The table below lists the net spin moment per atom and band gap of 6 crystals of space group Cmcm that contain oxygen, calculated with PBE in CP2K 2026.2. The geometries were not relaxed in these calculations but taken from an earlier relaxation with PBEsol.

| crystal | net moment per atom (μB) | band gap (eV) |
|---|---|---|
| MnSeO4 | 0.83 | 0.2 |
| CaFe2O4 | 1.16 | 0.0 |
| CuSO4 | 0.17 | 0.7 |
| SrMnTeO | 0.93 | 0.0 |
| SrFeTeO | 0.78 | 0.0 |
| CuSeO4 | 0.17 | 0.2 |

There is a general tendency for the band gap to be smaller in crystals whose net spin moment per atom is larger. Comparing MnSeO4 with SrFeTeO gives a counterexample. The net spin moment per atom is larger for MnSeO4 (0.83 μB against 0.78 μB), while the band gap is larger (0.2 eV against 0.0 eV).

Band gaps calculated with PBE are usually smaller than measured ones.